**Calculated lattice parameter c and minimum optical phonon frequency of crystals of the NiAs type**

For 9 crystals of the NiAs type, the lattice parameter c and minimum optical phonon frequency given below were obtained from HSE06 calculations carried out in the unnamed code. Of the quantities in the table, the mean atomic mass alone is fixed by the formula and is not a calculated result.

| crystal | c (Å) | min. optical phonon at Γ (cm⁻¹) | mean atomic mass (u) |
|---|---|---|---|
| TiSi | 8.298 | 174.3 | 37.98 |
| NbN | 5.545 | 185.1 | 53.46 |
| NbTe | 7.373 | 118.2 | 110.25 |
| AuPb | 5.625 | 57.0 | 202.08 |
| TiGe | 6.362 | 162.6 | 60.25 |
| CoS | 5.282 | 141.1 | 45.50 |
| TiS | 6.449 | 259.8 | 39.96 |
| NbSe | 6.962 | 134.8 | 85.94 |
| NiS | 5.232 | 91.5 | 45.38 |

With 8.298 Å, TiSi has the largest lattice parameter c of all entries, whereas the lattice parameter c of NiS, 5.232 Å, is the smallest. A comparison of the lattice parameter c and minimum optical phonon frequency columns reveals no consistent trend. A similar lattice parameter c does not imply a similar minimum optical phonon frequency: NbN and AuPb agree closely in lattice parameter c (5.545 Å and 5.625 Å), yet their minimum optical phonon frequencies are 185.1 cm⁻¹ and 57.0 cm⁻¹.